## Calculated mean nearest-neighbour distance and work function of single layers

Table 1 lists the mean nearest-neighbour distance and work function of 15 single layers, calculated at the PBE+D3(BJ) level with the unnamed plane-wave code.

| crystal | mean nearest-neighbour distance (Å) | work function (eV) |
|---|---|---|
| TiPS3 | 2.1505 | 4.24 |
| ReMoS4 | 2.3890 | 4.51 |
| NbWS4 | 2.4228 | 5.87 |
| TaWS4 | 2.4270 | 5.81 |
| VSe2 | 2.4757 | 4.95 |
| TaSn2SeS5 | 2.4954 | 5.74 |
| HfTiSe2S2 | 2.5042 | 5.46 |
| ReWSe4 | 2.5197 | 4.29 |
| NbCoTe2 | 2.5366 | 4.35 |
| TaMoSe4 | 2.5587 | 5.36 |
| Hf3SnSe2S6 | 2.5751 | 6.21 |
| TiSnSe4 | 2.5975 | 5.72 |
| AlPd5I2 | 2.6976 | 4.41 |
| WMoTe4 | 2.7402 | 4.41 |
| Sb4As3Br3 | 2.8118 | 4.93 |

Of all entries, Hf3SnSe2S6 has the largest work function (6.21 eV) and TiPS3 the smallest (4.24 eV). In the present data, work function and mean nearest-neighbour distance vary largely independently of each other. For the 3 entries that contain tin, the mean work function is 5.89 eV, against 4.88 eV for the others.